### Band gap, density and effective electron mass of crystals of space group P4/mmm

This table holds 9 crystals of space group P4/mmm. The band gap, density and effective electron mass shown for each were calculated with PBE in the unnamed plane-wave code.

```
crystal     band gap (eV)  density (g/cm³)  electron mass (mₑ)
Ba2ZrTiO6             2.3             6.03                 0.6
CaZr2SnS6             0.5             3.58                 0.3
LaYSc2O6              2.6             5.21                 0.7
Sr2ZrPbO6             0.6             6.29                 0.2
Sr2ZrSnO6             2.4             5.63                 0.3
Ba3HfSn2O9            1.3             7.33                 0.2
CsPbI2Br              1.5             4.55                 0.2
K2SnPbCl6             1.4             2.85                 0.2
BaCaTi2O6             1.8             4.97                 0.6
```

On the whole, band gap rises with effective electron mass in this table, though not in every case. Compare CaZr2SnS6 with CsPbI2Br: with effective electron mass values of 0.3 mₑ and 0.2 mₑ, the effective electron mass of CaZr2SnS6 is larger. Its band gap, however, is smaller, at 0.5 eV against 1.5 eV.

I also find an exception in BaCaTi2O6 and Sr2ZrSnO6. With a larger effective electron mass than Sr2ZrSnO6 (0.6 mₑ versus 0.3 mₑ), BaCaTi2O6 still has a smaller band gap, 1.8 eV versus 2.4 eV. The largest band gap in the table belongs to LaYSc2O6 (2.6 eV), the smallest to CaZr2SnS6 (0.5 eV). Averaged over the 6 crystals that contain oxygen, the band gap is 1.8 eV, against 1.1 eV for the rest.